The lattice parameter a and band gap given below for 11 crystals of space group I4/mmm that contain fluorine were obtained from r2SCAN+rVV10 calculations performed with the unnamed plane-wave code.

```
crystal       a (Å)  band gap (eV)
PaNa3F8        5.39            5.0
ZnPb2F6        3.95            4.0
In2CdF4        4.39            2.6
In2NiF4        3.99            2.1
MnIn2F4        4.18            0.9
CrIn2F4        4.00            0.0
Sr2Ti2Sb2OF2   4.09            0.0
Sr2Ti2P2OF2    3.99            0.0
Sr2Ti2As2OF2   4.02            0.0
Sr2Ti2Bi2OF2   4.09            0.0
In2FeF4        4.03            0.0
```

- We find no consistent trend linking the band gap to the lattice parameter a among the entries listed.
- ZnPb2F6 (3.95 Å) and CrIn2F4 (4.00 Å) differ little in lattice parameter a. Their band gaps, 4.0 eV and 0.0 eV, are however clearly distinct.
- The lattice parameter a ranges from 3.95 Å for ZnPb2F6 to 5.39 Å for PaNa3F8.

It should be borne in mind that these calculations give no indication of whether every crystal listed can be synthesised. Some are known only as hypothetical structures.